Computed substitution energy and density of states near the Fermi level for point defects in crystals that contain silicon

Below are the calculated substitution energy and density of states near the Fermi level of 8 point defects in crystals that contain silicon. All values come from PBE calculations in Quantum ESPRESSO 7.5.

```
crystal    crystal structure                      defect  substitution energy (eV)  DOS within 0.4 eV of the Fermi level (states/eV per atom)
TaSiC2                P6_3mc   N-doped, cell of 48 atoms                    -1.560                                                      0.276
NbSiC2                  P3m1   N-doped, cell of 32 atoms                    -1.106                                                      0.324
Si3C                   P-4m2  Co-doped, cell of 32 atoms                    -0.681                                                      0.240
Ta2NbSiC2               I4mm  Ti-doped, cell of 30 atoms                    -0.617                                                      0.317
TiTaSi4                 Amm2  Al-doped, cell of 30 atoms                    -0.287                                                      0.386
NiSi2               fluorite  Ga-doped, cell of 24 atoms                    -0.139                                                      0.273
Ta6AlSiC4              P-6m2  Ge-doped, cell of 48 atoms                     0.210                                                      0.333
Pt3IrSi4                  Pm  Co-doped, cell of 32 atoms                     0.422                                                      0.241
```

For these crystals, the density of states near the Fermi level and the substitution energy appear unrelated. Al-doped TiTaSi4 shows the highest density of states near the Fermi level in the table, 0.386 states/eV per atom, while Co-doped Si3C shows the lowest, 0.240 states/eV per atom. Of the crystals in the table, 4 contain tantalum. Their mean density of states near the Fermi level is 0.328 states/eV per atom, while the others average 0.270 states/eV per atom. All defects are treated as neutral. Their energies are given for atoms exchanged with the pure elements.